For 10 point defects in crystals that contain lead, I calculated the density of states near the Fermi level, maximum shift of a host atom and defect formation energy with r2SCAN as implemented in the unnamed plane-wave code. The results are collected in the following table.

```
crystal,crystal structure,defect,DOS within 0.4 eV of the Fermi level (states/eV per atom),max. shift of a host atom (Å),defect formation energy (eV)
Si5GeSnPb,Cm,"Sn-on-Si antisite (site 3 of 3), cell of 32 atoms",0.061,0.18,0.05
Ag5SnPbO6,P312,"Pb interstitial, cell of 27 atoms",0.117,1.49,1.05
Ag5Pb2O6,P-31m,"N interstitial, cell of 27 atoms",0.141,1.25,3.09
CdPbTe2,R-3m,"Pb-on-Te antisite, cell of 28 atoms",0.168,0.25,1.87
Si5Ge5Pb2,P3m1,"Ge vacancy (site 5 of 5), cell of 35 atoms",0.170,0.29,2.76
Si2Pb3C,I-4m2,"Pb-on-Si antisite, cell of 30 atoms",0.223,0.29,0.21
GePb2,I-4m2,"Ge-on-Pb antisite (next to 2 Ge and 2 Pb), cell of 30 atoms",0.237,0.22,-0.66
SiGe2Pb,P3m1,"Pb vacancy (next to 4 Ge), cell of 31 atoms",0.262,0.78,1.15
BaNb2PbO6,P4/mmm,"Nb interstitial, cell of 31 atoms",0.289,0.84,5.06
Ti4HgPbC2,P-6m2,"C vacancy, cell of 31 atoms",0.516,0.10,3.43
```

I obtain the largest maximum shift of a host atom for the Pb interstitial in Ag5SnPbO6, with 1.49 Å, and the smallest for the C vacancy in Ti4HgPbC2, with 0.10 Å. I could not identify a clear trend linking the defect formation energies to the maximum shifts of a host atom in this set. Of the crystals in the table, 3 contain oxygen. Their mean maximum shift of a host atom is 1.19 Å, while that of the others is 0.30 Å.

All defects considered here are neutral. I give their energies for atoms exchanged with the pure elements.